## Results for crystals of space group Cmmm: densities of states near the Fermi level

We calculated densities of states near the Fermi level for 10 crystals of space group Cmmm. The runs used AM05 in Quantum ESPRESSO 7.5. Results are in the table. The crystal structures were relaxed beforehand with PBE. Mean atomic mass is included for reference. It is derived from the formula alone. Some of these crystals exist only on paper. Calculations like these do not show which ones can be made.

```
crystal     DOS within 0.2 eV of the Fermi level (states/eV per atom)  mean atomic mass (u)
TiSi                                                             0.56                 37.98
VInS2O2                                                          0.32                 43.65
NbInS2O2                                                         0.26                 50.64
RuWO4                                                            0.50                 58.15
ZrHfCo4Si4                                                       0.53                 61.78
HfWO4                                                            0.74                 71.05
PtOsO4                                                           0.51                 74.88
MgPd3                                                            0.68                 85.89
Zr2InCdNi                                                        0.61                 93.67
TaW                                                              0.76                182.39
```

TaW has the highest density of states near the Fermi level in the table, at 0.76 states/eV per atom. NbInS2O2 has the lowest, at 0.26 states/eV per atom. The trend is positive. Crystals whose density of states near the Fermi level is higher usually show a higher mean atomic mass.

Compare TiSi and RuWO4. Density of states near the Fermi level: 0.56 states/eV per atom and 0.50 states/eV per atom. Mean atomic mass: 37.98 u and 58.15 u. So TiSi has the higher density of states near the Fermi level but the lower mean atomic mass. The same kind of exception occurs for HfWO4 and Zr2InCdNi. HfWO4 has the higher density of states near the Fermi level, 0.74 states/eV per atom compared with 0.61 states/eV per atom. Its mean atomic mass, however, is lower, 71.05 u compared with 93.67 u.